The table below gives calculated densities of states near the Fermi level for 13 crystals that contain oxygen, obtained with r2SCAN as implemented in GPAW 26.7.0. The crystal structures had been relaxed beforehand with PBEsol, not with the method used for these calculations. Mean atomic masses are included for reference and are derived from the formulae, not from the calculations.

```
crystal                   mean atomic mass (u)  DOS within 0.2 eV of the Fermi level (states/eV per atom)
RhO2 (rutile)                            44.97                                                       0.60
BaYMnCuO5 (P4mm)                         47.19                                                       0.22
WMoO5 (I4mm)                             51.40                                                       0.38
AgWO3 (cubic perovskite)                 67.94                                                       0.22
OsO2 (rutile)                            74.08                                                       0.38
GeO2 (fluorite)                          34.88                                                       0.06
CuO (P4_2/mmc)                           39.77                                                       0.55
PdO2 (rutile)                            46.14                                                       0.60
WO2 (P4_2/mnm)                           71.95                                                       0.23
IrO2 (rutile)                            74.74                                                       0.47
BiFeO3 (R3c)                             62.56                                                       0.29
WO2 (rutile)                             71.95                                                       0.27
LiOsO3 (R-3c)                            49.03                                                       0.52
```

There is no discernible trend connecting density of states near the Fermi level with mean atomic mass in this set.